**Films that contain silver, calculated mean nearest-neighbour distance and surface energy**

Calculations with MACE-MPA-0 in MACE gave the mean nearest-neighbour distance and surface energy shown here. The set covers 14 films that contain silver.

| crystal | crystal structure | film | mean nearest-neighbour distance (Å) | surface energy (J/m²) |
|---|---|---|---|---|
| YAg(110) | CsCl type | 15.2 Å | 3.0987 | 0.95 |
| MgCdAg2(110) | Heusler | 7.0 Å | 2.8979 | 0.72 |
| MgAgSb(100) | P4/nmm | 4.5 Å | 2.8624 | 0.37 |
| In2Ag(10-11) | P-3m1 | 5.4 Å | 2.8552 | 0.46 |
| InAg2(11-20) | R-3m | 6.3 Å | 2.8381 | 0.52 |
| GaAg2(10-10) | P-62m | 13.6 Å | 2.7508 | 0.75 |
| AlAg4(10-11) | R-3m | 5.0 Å | 2.7263 | 0.77 |
| Li2AlAg(110) | F-43m | 4.4 Å | 2.6658 | 0.75 |
| Li2AgBr3(010) | C2/m | 12.0 Å | 2.6424 | 0.20 |
| AlAgAu(11-20) | R3m | 7.4 Å | 2.6002 | 0.85 |
| Ni3Ag2Sn2(010) | Cm | 6.0 Å | 2.5556 | 0.93 |
| LaAgO2(11-20) | R-3m | 3.8 Å | 2.1068 | 0.62 |
| Ag3O4(010) | P2_1/c | 13.9 Å | 2.0448 | 0.74 |
| Ag2O3(010) | Fdd2 | 6.5 Å | 2.0102 | 0.80 |

The surface energy spans from 0.20 J/m² for Li2AgBr3(010) to 0.95 J/m² for YAg(110). The surface energy gives no useful guide to the mean nearest-neighbour distance for these crystals. Surface energy: 0.75 J/m² for GaAg2(10-10), 0.74 J/m² for Ag3O4(010). Mean nearest-neighbour distance: 2.7508 Å and 2.0448 Å. Close in the first, clearly apart in the second.